## Crystals that contain niobium compared by shear moduli

For 13 crystals that contain niobium, the shear moduli below were calculated with MACE-MPA-0 in MACE. Unlike the other columns, the mean atomic mass follows directly from the formula.

\begin{tabular}{lrr}
\hline
crystal & shear modulus (GPa) & mean atomic mass (u) \\
\hline
Ti3NbAl12 (Im-3m) & 61.40 & 35 \\
Ti2NbN3 (Cmcm) & 130.43 & 38 \\
NbMoB4 (Pmmm) & 169.17 & 39 \\
Nb2MnSi6 (C222) & 129.43 & 45 \\
Hf2NbVO8 (C222) & 38.48 & 52 \\
Nb2CO (R-3m) & 44.73 & 53 \\
HfNb4C5 (R-3m) & 181.87 & 61 \\
Nb3CoNi7 (Cm) & 94.08 & 68 \\
Nb2AsP (Pmm2) & 97.79 & 73 \\
TaNbC2 (Pmm2) & 87.63 & 74 \\
TaNbAsP (Pmn2\_1) & 113.10 & 95 \\
TaNbC (P3m1) & 104.96 & 95 \\
Nb6InPb (Pm-3) & 57.83 & 110 \\
\hline
\end{tabular}

There is no evident relation between shear modulus and mean atomic mass in these data.